Table of density of states near the Fermi level, density and mean nearest-neighbour distance for crystals that contain ruthenium

Here 7 crystals that contain ruthenium are listed with density of states near the Fermi level, density and mean nearest-neighbour distance. These values were calculated in VASP 6.6.1 with LDA.

```
crystal      structure  DOS within 0.2 eV of the Fermi level (states/eV per atom)  density (g/cm³)  mean nearest-neighbour distance (Å)
TiCrRu2N2         P4mm                                                      1.232            8.597                               1.9670
ZrRu         CsCl type                                                      0.312            9.635                               2.7818
RuMo7            Im-3m                                                      0.986           10.786                               2.6831
Co5Ru3            Pmm2                                                      1.491           11.244                               2.4185
GdRu2      cubic Laves                                                      1.026           11.714                               2.7722
Ru8W            I4/mmm                                                      1.066           13.676                               2.6435
RuW7             Im-3m                                                      0.724           19.015                               2.6999
```

The mean nearest-neighbour distance is largest for ZrRu (2.7818 Å). It is smallest for TiCrRu2N2 (1.9670 Å). The density of states near the Fermi level and the mean nearest-neighbour distance tend to move in opposite directions in this table. Compare Co5Ru3 with TiCrRu2N2. The density of states near the Fermi level of Co5Ru3 is higher: 1.491 states/eV per atom against 1.232 states/eV per atom. The mean nearest-neighbour distance of Co5Ru3 is larger: 2.4185 Å against 1.9670 Å.

With LDA, calculated volumes are usually slightly smaller than experiment. This makes the densities slightly too high.